Listed here are the electron affinity, ionisation energy and band gap of 17 films with (001) faces, as obtained from PBEsol calculations run in SIESTA.

```
crystal          crystal structure                    film  electron affinity (eV)  ionisation energy (eV)  band gap (eV)
PtI2(001)                   P2_1/c                   6.8 Å                    5.04                    5.36           0.32
TaCuS3(001)                   Pnma                  17.5 Å                    5.26                    5.62           0.36
ZnO(001)                 rock salt                   8.5 Å                    4.10                    5.15           1.05
SiGeSn(001)                   C2/m         5.3 Å, H-capped                    3.65                    4.96           1.31
Si4Ge(001)                    C2/m         8.3 Å, H-capped                    3.54                    4.95           1.41
TaAlO4(001)                   P2/c                   9.8 Å                    3.84                    6.73           2.89
ScTaO4(001)                   P2/c                   5.1 Å                    3.76                    6.67           2.91
SiGeO4(001)                   P2_1                   7.0 Å                    4.98                    7.99           3.01
HfO2(001)                     Pbca                  15.1 Å                    3.87                    7.13           3.26
LuNbO4(001)                   P2/c                  10.4 Å                    3.88                    7.17           3.29
YNbO4(001)                    P2/c                  10.5 Å                    3.65                    7.07           3.42
NaTaO3(001)                   Pnma                   5.5 Å                    2.50                    5.96           3.46
BaLaScHfO6(001)                  –  9 Å, Sc at the surface                    1.98                    5.62           3.64
LaNbO4(001)                 I4_1/a                  11.7 Å                    3.01                    6.71           3.70
ZrO2(001)                     Pnma                   9.7 Å                    2.12                    5.93           3.82
NaCl(001)                rock salt                   5.6 Å                    1.28                    6.70           5.42
NaF(001)                 rock salt                   6.9 Å                    0.63                    6.68           6.04
```

Of the crystals in the table, NaF(001) has the largest band gap (6.04 eV) and PtI2(001) the smallest (0.32 eV). If one sorts the crystals by electron affinity, the band gap mostly moves the other way: a larger electron affinity tends to come with a smaller band gap. One exception is LuNbO4(001). Its electron affinity is larger than that of Si4Ge(001) (3.88 eV against 3.54 eV), and still its band gap, at 3.29 eV, is larger than that of Si4Ge(001), at 1.41 eV. The 3 crystals that contain sodium have a mean band gap of 4.97 eV. For the others, the mean is 2.46 eV.